The table below lists the change in volume per atom, substitution energy and maximum gap near the Fermi level of 8 arsenic-doped crystals, as calculated with LDA in VASP.

| crystal | crystal structure | defect | change in volume (%) | substitution energy (eV) | max. gap near the Fermi level (eV) |
|---|---|---|---|---|---|
| CeOs4P12 | Im-3 | As-doped, cell of 34 atoms | 0.727 | 0.600 | 0.20 |
| Al2Ga2SbP3 | R3m | As-doped, cell of 32 atoms | −1.587 | −1.053 | 0.29 |
| Al2CS | R3m | As-doped, −2% biaxial strain in the (0001) plane, cell of 28 atoms | 1.312 | −0.039 | 0.60 |
| HfSiC2 | R3m | As-doped, cell of 28 atoms | 3.708 | −0.489 | 1.23 |
| AlGa4P5 | R3m | As-doped, cell of 30 atoms | 0.778 | 0.321 | 1.40 |
| Mg3SeS2 | C2/m | As-doped, +2% biaxial strain in the (11-20) plane, cell of 24 atoms | 0.143 | 3.229 | 1.50 |
| LiTaO3 | R3c | As-doped, cell of 40 atoms | 2.413 | 5.929 | 2.08 |
| AlN | wurtzite | As-doped, cell of 36 atoms | 4.772 | 5.795 | 2.84 |

The largest maximum gap near the Fermi level in the table was that of As-doped AlN (2.84 eV), and the smallest was that of As-doped CeOs4P12 (0.20 eV). On the whole, where the maximum gap near the Fermi level was larger, the substitution energy was higher too. One exception was As-doped HfSiC2, whose maximum gap near the Fermi level of 1.23 eV was larger than the 0.20 eV of As-doped CeOs4P12, while its substitution energy, −0.489 eV, was lower than that of As-doped CeOs4P12, 0.600 eV.